Crystals of space group P3m1, computed maximum zone-centre phonon frequencies without LO shift

This table holds calculated maximum zone-centre phonon frequencies without LO shift for 11 crystals of space group P3m1. The calculations used PET-OMat-S as implemented in UPET. The column of mean atomic mass comes from the chemical formula alone.

| crystal | mean atomic mass (u) | max. phonon at Γ, no LO shift (cm⁻¹) |
|---|---|---|
| TaGe2Pb2C | 125.4 | 741.43 |
| In4Sb3P | 106.9 | 275.01 |
| Fe3CoAu2 | 103.4 | 235.24 |
| HfGeSnC | 95.5 | 616.78 |
| AlCuPt | 95.2 | 333.36 |
| CuSbSe2 | 85.8 | 189.11 |
| AlBiAsP | 85.5 | 422.77 |
| In2PN | 68.7 | 457.59 |
| Zn5HgS6 | 60.0 | 332.43 |
| YGaP2 | 55.1 | 332.20 |
| ZrHfSi4N6 | 38.8 | 856.82 |

The highest maximum zone-centre phonon frequency without LO shift belongs to ZrHfSi4N6, at 856.82 cm⁻¹. The lowest maximum zone-centre phonon frequency without LO shift belongs to CuSbSe2, at 189.11 cm⁻¹. No clear relation between the mean atomic mass and the maximum zone-centre phonon frequency without LO shift is seen in this table. HfGeSnC (95.5 u) and AlCuPt (95.2 u) match in mean atomic mass. Their maximum zone-centre phonon frequency without LO shift differs: 616.78 cm⁻¹ for HfGeSnC, 333.36 cm⁻¹ for AlCuPt.